The density of states near the Fermi level, mean nearest-neighbour distance and band gap of the 16 crystals that contain sulfur in the following table are calculated values, obtained with PBE as implemented in VASP 6.6.1.

```json
[
  {"crystal": "Mg4As2S (P4/mmm)", "DOS within 0.2 eV of the Fermi level (states/eV per atom)": 0.41, "mean nearest-neighbour distance (Å)": 2.655, "band gap (eV)": 0.000},
  {"crystal": "CuGe3Se3S (R3m)", "DOS within 0.2 eV of the Fermi level (states/eV per atom)": 0.45, "mean nearest-neighbour distance (Å)": 2.644, "band gap (eV)": 0.000},
  {"crystal": "K2TaNbS6 (P4/mmm)", "DOS within 0.2 eV of the Fermi level (states/eV per atom)": 0.34, "mean nearest-neighbour distance (Å)": 2.632, "band gap (eV)": 0.000},
  {"crystal": "CrTlS2 (R3m)", "DOS within 0.2 eV of the Fermi level (states/eV per atom)": 0.40, "mean nearest-neighbour distance (Å)": 2.587, "band gap (eV)": 0.000},
  {"crystal": "Mo2SbS2 (P2_1/m)", "DOS within 0.2 eV of the Fermi level (states/eV per atom)": 0.34, "mean nearest-neighbour distance (Å)": 2.466, "band gap (eV)": 0.000},
  {"crystal": "GeSnS4 (Cmmm)", "DOS within 0.2 eV of the Fermi level (states/eV per atom)": 0.15, "mean nearest-neighbour distance (Å)": 2.459, "band gap (eV)": 0.000},
  {"crystal": "In3CuTe2S3 (P-62m)", "DOS within 0.2 eV of the Fermi level (states/eV per atom)": 0.32, "mean nearest-neighbour distance (Å)": 2.458, "band gap (eV)": 0.000},
  {"crystal": "MnCoS2 (R-3m)", "DOS within 0.2 eV of the Fermi level (states/eV per atom)": 0.52, "mean nearest-neighbour distance (Å)": 2.416, "band gap (eV)": 0.000},
  {"crystal": "CrSnS4 (Cmmm)", "DOS within 0.2 eV of the Fermi level (states/eV per atom)": 0.50, "mean nearest-neighbour distance (Å)": 2.396, "band gap (eV)": 0.000},
  {"crystal": "TaSbS5 (I4mm)", "DOS within 0.2 eV of the Fermi level (states/eV per atom)": 0.45, "mean nearest-neighbour distance (Å)": 2.372, "band gap (eV)": 0.000},
  {"crystal": "Ni3SnPbS2 (R-3m)", "DOS within 0.2 eV of the Fermi level (states/eV per atom)": 0.52, "mean nearest-neighbour distance (Å)": 2.366, "band gap (eV)": 0.000},
  {"crystal": "CoSbS (Pmn2_1)", "DOS within 0.2 eV of the Fermi level (states/eV per atom)": 0.19, "mean nearest-neighbour distance (Å)": 2.350, "band gap (eV)": 0.000},
  {"crystal": "HfWS4 (I-4)", "DOS within 0.2 eV of the Fermi level (states/eV per atom)": 1.03, "mean nearest-neighbour distance (Å)": 2.295, "band gap (eV)": 0.000},
  {"crystal": "BeGa2P2S (P-6m2)", "DOS within 0.2 eV of the Fermi level (states/eV per atom)": 0.16, "mean nearest-neighbour distance (Å)": 2.269, "band gap (eV)": 0.000},
  {"crystal": "CaMnSO (Pmmm)", "DOS within 0.2 eV of the Fermi level (states/eV per atom)": 0.35, "mean nearest-neighbour distance (Å)": 2.254, "band gap (eV)": 0.000},
  {"crystal": "IrSO (Cmmm)", "DOS within 0.2 eV of the Fermi level (states/eV per atom)": 0.59, "mean nearest-neighbour distance (Å)": 2.127, "band gap (eV)": 0.000}
]
```

Among the entries, Mg4As2S has the largest mean nearest-neighbour distance at 2.655 Å, while IrSO has the smallest, at 2.127 Å. No consistent pattern links the density of states near the Fermi level to the mean nearest-neighbour distance among the crystals listed.